### Properties of crystals that contain tantalum: mean nearest-neighbour distance and density of states near the Fermi level

For 12 crystals that contain tantalum, the mean nearest-neighbour distance and density of states near the Fermi level were calculated with r2SCAN, using VASP, and are collected in the table.

```
crystal    structure  mean nearest-neighbour distance (Å)  DOS within 0.2 eV of the Fermi level (states/eV per atom)
TaVN2           Amm2                               2.1115                                                       0.08
TaNbB2        P4/mmm                               2.2986                                                       0.19
Sr2TaSnO6      Fm-3m                               2.1914                                                       0.19
TaSbS2         P-6m2                               2.5442                                                       0.25
KLaTa2O6       Fm-3m                               2.1793                                                       0.29
HfTaN2        P4/mmm                               2.2257                                                       0.38
TaW2            Fmmm                               2.7385                                                       0.43
TaNb2CN2          Cm                               2.2322                                                       0.45
Ta2Cl           C2/m                               2.6165                                                       0.65
Zr2TaAlW4     P4/mmm                               2.8100                                                       0.95
Ta3Si          Pm-3n                               2.6277                                                       1.03
Ta3Nb5          Pmmm                               2.8464                                                       1.39
```

Where the mean nearest-neighbour distance is larger, the density of states near the Fermi level is usually higher too. Not all crystals follow this pattern. For TaNbB2, the mean nearest-neighbour distance is 2.2986 Å and thus larger than the 2.1793 Å of KLaTa2O6, while the density of states near the Fermi level of TaNbB2 (0.19 states/eV per atom) is lower than that of KLaTa2O6 (0.29 states/eV per atom). At the top of the range in mean nearest-neighbour distance stands Ta3Nb5 with 2.8464 Å. At the bottom stands TaVN2 with 2.1115 Å.